Calculated longitudinal speed of sound and shear modulus of crystals that contain oxygen

With SevenNet, the longitudinal speed of sound and shear modulus were computed at the SevenNet-0 level for 11 crystals that contain oxygen, which are collected in the following table.

```
crystal             longitudinal speed of sound (km/s)  shear modulus (GPa)
KNaTaNbO6 (Pmmm)                                 7.545                  100
BaZrAl2O6 (P4/mmm)                               7.519                   95
MgZn4O5 (I-4m2)                                  6.015                   39
AlCuO2 (P3m1)                                    5.799                   25
LuTaO4 (Cmmm)                                    5.622                   79
SiSnPb2O6 (R-3)                                  5.284                   57
AlGaIn2O6 (Cm)                                   5.222                   36
Sr4IrRuO8 (C2/m)                                 5.147                   40
SrRu2PbO6 (Imm2)                                 5.028                   35
Ca2NbBiO6 (Amm2)                                 3.918                    9
La2TiBiO6 (R3)                                   3.867                   24
```

- Among the listed crystals, the shear modulus of KNaTaNbO6 is highest and that of Ca2NbBiO6 is lowest, with 100 GPa and 9 GPa respectively.
- For most crystals in the table, a higher longitudinal speed of sound is accompanied by a higher shear modulus.
- One deviation is found for AlCuO2 and Sr4IrRuO8. The longitudinal speed of sound is 5.799 km/s for AlCuO2 and 5.147 km/s for Sr4IrRuO8, while the shear modulus is 25 GPa and 40 GPa, so the shear modulus of AlCuO2 is lower despite its higher longitudinal speed of sound.
- Likewise, a higher longitudinal speed of sound is obtained for MgZn4O5 than for LuTaO4 (6.015 km/s against 5.622 km/s), while the shear modulus of MgZn4O5, at 39 GPa, is lower than the 79 GPa computed for LuTaO4.